Comparing volume per atom and density in crystals with the rock-salt structure that contain bismuth

The table below collects the volume per atom and density for 10 crystals with the rock-salt structure that contain bismuth, computed with PBE in the unnamed code.

```
crystal	volume per atom (Å³)	density (g/cm³)
TaBi	24.85	13.0
AuBi	26.26	12.8
CoBi	19.69	11.3
MoBi	23.02	11.0
BBi	18.36	9.9
AgBi	26.47	9.9
BiAs	27.45	8.6
GaBi	26.98	8.6
BiSe	29.30	8.2
BiTe	34.37	8.1
```

If we look down the density column, TaBi has the highest density, 13.0 g/cm³, while BiTe has the lowest density, 8.1 g/cm³. As a rough rule in this table, a larger volume per atom goes along with a lower density, with some exceptions. Not every pair fits. With 26.26 Å³, AuBi has a larger volume per atom than BBi (18.36 Å³), and still its density of 12.8 g/cm³ is higher than that of BBi, 9.9 g/cm³. Look at the mean atomic masses, 202.97 u for AuBi and 109.89 u for BBi. Density is that mass over the volume per atom, so the heavier atoms of AuBi outweigh its larger volume per atom and make it the denser crystal. Look also at TaBi and CoBi. With 24.85 Å³ against 19.69 Å³, TaBi has the larger volume per atom, but its density of 13.0 g/cm³ is higher than the 11.3 g/cm³ of CoBi, so this pair breaks the tendency as well. The larger volume per atom of TaBi would push its density down, but its atoms are heavier on average, 194.96 u against 133.96 u for CoBi. Density is mean atomic mass over volume per atom, so TaBi ends up denser. Look at AuBi and AgBi. Their volume per atom is nearly the same (26.26 Å³, 26.47 Å³), but the density is not: 12.8 g/cm³ for AuBi, 9.9 g/cm³ for AgBi.